**Density and degree of spin polarisation near the Fermi level of crystals that contain chromium**

The table below lists density and degree of spin polarisation near the Fermi level for 20 crystals that contain chromium, all calculated with PBE in SIESTA 5.4.2.

| crystal | structure | density (g/cm³) | degree of spin polarisation (%) |
|---|---|---|---|
| MgCrF4 | Cmmm | 3.44 | 100.0 |
| NaCrF3 | Cmcm | 3.45 | 100.0 |
| Rb2CrF6 | Fm-3m | 3.48 | 100.0 |
| CrMoO6 | P4/mmm | 3.88 | 38.0 |
| CrBrCl | P4/nmm | 4.04 | 100.0 |
| CrSe | wurtzite | 4.36 | 100.0 |
| TiCrO3 | R-3 | 4.83 | 9.3 |
| MnCrO4 | Cmmm | 4.98 | 75.2 |
| CrH2 | fluorite | 5.14 | 32.0 |
| Sr2CrO4 | I4/mmm | 5.23 | 99.3 |
| CrWO6 | P4/mmm | 5.24 | 32.8 |
| TiNbCrN3 | Imm2 | 6.59 | 14.7 |
| CrRuN2 | P3m1 | 6.79 | 9.3 |
| NbCrN2 | P4/mmm | 7.11 | 16.2 |
| SrCaCr2Bi4 | P4mm | 7.46 | 59.9 |
| Hf2TiCrN4 | P2/m | 10.07 | 8.2 |
| TaCrN2 | P4/mmm | 10.76 | 18.2 |
| CrW3N4 | P3m1 | 11.74 | 8.9 |
| CrFeNiPt | P4mm | 11.91 | 11.5 |
| CrAu4 | I4/m | 15.77 | 22.7 |

- A higher density goes, on the whole, with a lower degree of spin polarisation near the Fermi level.
- Against the trend, SrCaCr2Bi4 combines a higher density than TiCrO3 (7.46 g/cm³ versus 4.83 g/cm³) with a higher degree of spin polarisation near the Fermi level (59.9 % versus 9.3 %).
- Likewise, CrAu4 has a higher density than CrRuN2 (15.77 g/cm³ compared with 6.79 g/cm³), while its degree of spin polarisation near the Fermi level is higher, at 22.7 % against 9.3 %.
- The 3 crystals that contain fluorine have a mean degree of spin polarisation near the Fermi level of 100.0 %. The others average 38.6 %.

Such calculations leave open whether every crystal here can be made. Several are known only on paper.